The density of states near the Fermi level, substitution energy and maximum atomic spin moment of iron-doped crystals

Set out below are the density of states near the Fermi level, substitution energy and maximum atomic spin moment of 13 iron-doped crystals. Every value was calculated with Quantum ESPRESSO, using PBEsol.

| crystal | crystal structure | defect | DOS within 0.4 eV of the Fermi level (states/eV per atom) | substitution energy (eV) | max. spin moment of an atom (μB) |
|---|---|---|---|---|---|
| ZrTi2CN2 | I4/mmm | Fe-doped, cell of 30 atoms | 0.362 | 3.91 | 2.921 |
| Sc3AlN | Pm-3m | Fe-doped, cell of 35 atoms | 0.542 | 2.33 | 2.582 |
| Ti2VN3 | I4/mmm | Fe-doped, cell of 30 atoms | 0.496 | 2.25 | 2.734 |
| NiCu6Pt | P4/mmm | Fe-doped, cell of 32 atoms | 0.627 | 1.28 | 2.874 |
| MoN | P6_3/mmc | Fe-doped, cell of 32 atoms | 0.419 | 1.21 | 2.882 |
| MnAuSb | half-Heusler | Fe-doped, cell of 24 atoms | 0.591 | 0.89 | 4.165 |
| CuAu3 | P4/mmm | Fe-doped, cell of 32 atoms | 0.370 | 0.65 | 3.062 |
| LaNi2Ge2 | I4/mmm | Fe-doped, cell of 25 atoms | 0.758 | 0.63 | 1.886 |
| MnAl2Ni3 | P4/mmm | Fe-doped, cell of 24 atoms | 0.586 | 0.63 | 3.342 |
| ScNi2 | cubic Laves | Fe-doped, cell of 24 atoms | 0.826 | 0.60 | 1.923 |
| Cr2WP3 | P-6m2 | Fe-doped, cell of 24 atoms | 0.557 | 0.52 | 1.227 |
| AlRu | CsCl type | Fe-doped, cell of 32 atoms | 0.716 | 0.45 | 2.254 |
| NiSe | NiAs type | Fe-doped, cell of 32 atoms | 0.726 | 0.36 | 1.614 |

No crystal in the table exceeds Fe-doped ScNi2 in density of states near the Fermi level (0.826 states/eV per atom), and none falls below Fe-doped ZrTi2CN2 (0.362 states/eV per atom). On the whole, crystals with a higher density of states near the Fermi level have a lower substitution energy, though the tendency is not without exceptions. Compare Fe-doped Sc3AlN with Fe-doped CuAu3: the density of states near the Fermi level is higher for Fe-doped Sc3AlN (0.542 states/eV per atom, against 0.370 states/eV per atom), whereas the substitution energy is higher (2.33 eV, against 0.65 eV). Another case of this kind concerns Fe-doped NiCu6Pt and Fe-doped Cr2WP3. Although the density of states near the Fermi level of Fe-doped NiCu6Pt is higher (0.627 states/eV per atom, as opposed to 0.557 states/eV per atom for Fe-doped Cr2WP3), its substitution energy is higher, namely 1.28 eV against 0.52 eV. The 5 crystals that contain nickel have a mean density of states near the Fermi level of 0.705 states/eV per atom, the remainder one of 0.507 states/eV per atom. In what follows the defects carry no charge, and the pure elements serve as the reference for atoms added or removed.